Computed volume per atom and maximum zone-centre phonon frequency without LO shift, crystals with the half-Heusler structure

For 11 crystals with the half-Heusler structure, the table gives the volume per atom and maximum zone-centre phonon frequency without LO shift as calculated with PET-MAD-S 1.6 in UPET.

| crystal | volume per atom (Å³) | max. phonon at Γ, no LO shift (cm⁻¹) |
|---|---|---|
| TiNiSi | 14.120 | 358.6 |
| NaBeAs | 16.416 | 434.8 |
| TiPtGe | 17.543 | 249.2 |
| ZrNiSn | 19.051 | 220.1 |
| LiScSn | 20.935 | 440.2 |
| LiMgSn | 22.047 | 378.7 |
| InPtSn | 22.061 | 130.4 |
| ScTlGe | 25.513 | 156.8 |
| BaIF | 36.358 | 124.9 |
| BaICl | 40.898 | 108.8 |
| BaIBr | 43.203 | 93.1 |

The volume per atom ranges from 14.120 Å³ for TiNiSi to 43.203 Å³ for BaIBr. The table shows a tendency for volume per atom to fall where maximum zone-centre phonon frequency without LO shift rises. The tendency does not hold for LiScSn and TiNiSi. With 440.2 cm⁻¹ against 358.6 cm⁻¹, LiScSn has the higher maximum zone-centre phonon frequency without LO shift, yet its volume per atom (20.935 Å³) is larger than that of TiNiSi (14.120 Å³). Along BaIF 36.358 Å³, BaICl 40.898 Å³, BaIBr 43.203 Å³, where one element moves down its group, the volume per atom rises step by step.